## Comparing band gap and lattice parameter b in crystals of space group Pmn2_1 that contain arsenic

Let me start with what is in the table: 6 crystals of space group Pmn2_1 that contain arsenic and their band gap and lattice parameter b, each value from a GPAW calculation with LDA.

<table>
<tr><th>crystal</th><th>band gap (eV)</th><th>b (Å)</th></tr>
<tr><td>Ga2In4Sb3As3</td><td>0.000</td><td>8.7033</td></tr>
<tr><td>Al2AsP</td><td>1.237</td><td>7.8355</td></tr>
<tr><td>Ga2AsP</td><td>1.038</td><td>7.8331</td></tr>
<tr><td>ZrHfAs4</td><td>0.000</td><td>6.7047</td></tr>
<tr><td>Cu3AsS4</td><td>0.000</td><td>6.3010</td></tr>
<tr><td>Ga2AsBr</td><td>0.738</td><td>5.9600</td></tr>
</table>

There is no obvious connection in this table between the lattice parameter b of a crystal and its band gap. Of all the crystals here, Ga2In4Sb3As3 gives the largest lattice parameter b, 8.7033 Å, and Ga2AsBr the smallest lattice parameter b, 5.9600 Å.